# Crystals that contain lithium compared by maximum atomic spin moment, density, band gap and mean nearest-neighbour distance

Below are the maximum atomic spin moment, density, band gap and mean nearest-neighbour distance of 8 crystals that contain lithium. Each value was computed with AM05 in VASP 6.6.1.

| crystal | max. spin moment of an atom (μB) | density (g/cm³) | band gap (eV) | mean nearest-neighbour distance (Å) |
|---|---|---|---|---|
| K2LiFeH6 (P4/mmm) | 2.05 | 2.1 | 0.00 | 1.910 |
| Na2LiFeF6 (P-3m1) | 4.12 | 2.8 | 1.30 | 2.042 |
| K2LiFeF6 (P-3m1) | 4.11 | 2.9 | 1.27 | 2.143 |
| LiMn2S4 (spinel) | 2.47 | 3.5 | 0.00 | 2.315 |
| Rb2LiFeF6 (P-3m1) | 4.11 | 3.6 | 1.32 | 2.169 |
| Li2MnN2 (P-3m1) | 2.78 | 3.9 | 0.20 | 1.936 |
| Cs2LiFeF6 (P-3m1) | 4.11 | 4.1 | 1.37 | 2.204 |
| LiTl2FeF6 (P-3m1) | 4.10 | 6.2 | 1.31 | 2.163 |

The series Na2LiFeF6 1.30 eV, K2LiFeF6 1.27 eV, Rb2LiFeF6 1.32 eV, Cs2LiFeF6 1.37 eV, in which only one element changes down a group of the periodic table, shows no steady trend in band gap. There is a general tendency for the band gap to be larger where the maximum atomic spin moment is larger. The tendency does not hold for Na2LiFeF6 and Rb2LiFeF6. The maximum atomic spin moment of Na2LiFeF6, 4.12 μB, is larger than that of Rb2LiFeF6, 4.11 μB, but its band gap, 1.30 eV, is smaller than the 1.32 eV of Rb2LiFeF6. In the same way, the band gap of K2LiFeF6 (1.27 eV) is smaller than that of LiTl2FeF6 (1.31 eV), even though K2LiFeF6 has the larger maximum atomic spin moment of the two (4.11 μB and 4.10 μB respectively). Of the crystals in the table, 5 contain fluorine. Their mean band gap is 1.31 eV, against 0.07 eV for the remaining crystals.